## Films with (110) faces, with calculated maximum atomic spin moment and work function

The table below lists the maximum atomic spin moment and work function of 9 films with (110) faces, all calculated with r2SCAN in VASP. The crystal structures used here had previously been relaxed with PBE.

| crystal | crystal structure | film | max. spin moment of an atom (μB) | work function (eV) |
|---|---|---|---|---|
| GdO(110) | zinc blende | 5.7 Å | 6.8 | 3.0 |
| MnPtSb(110) | half-Heusler | 4.4 Å | 4.2 | 4.5 |
| CrAu4(110) | I4/m | 9.3 Å | 3.9 | 5.1 |
| MnCo3(110) | Pmmm | 8.1 Å | 3.9 | 4.6 |
| MnGa(110) | P4/mmm | 11.5 Å | 3.7 | 4.5 |
| Fe3Ni2(110) | I4/mmm | 5.3 Å | 3.2 | 4.5 |
| FeCo(110) | CsCl type | 8.0 Å | 3.1 | 4.9 |
| TiCrN2(110) | P4/mmm | 4.2 Å | 3.0 | 3.3 |
| VNiSi(110) | half-Heusler | 3.9 Å | 1.3 | 4.5 |

The maximum atomic spin moment and the work function appear to be unrelated for the crystals considered here.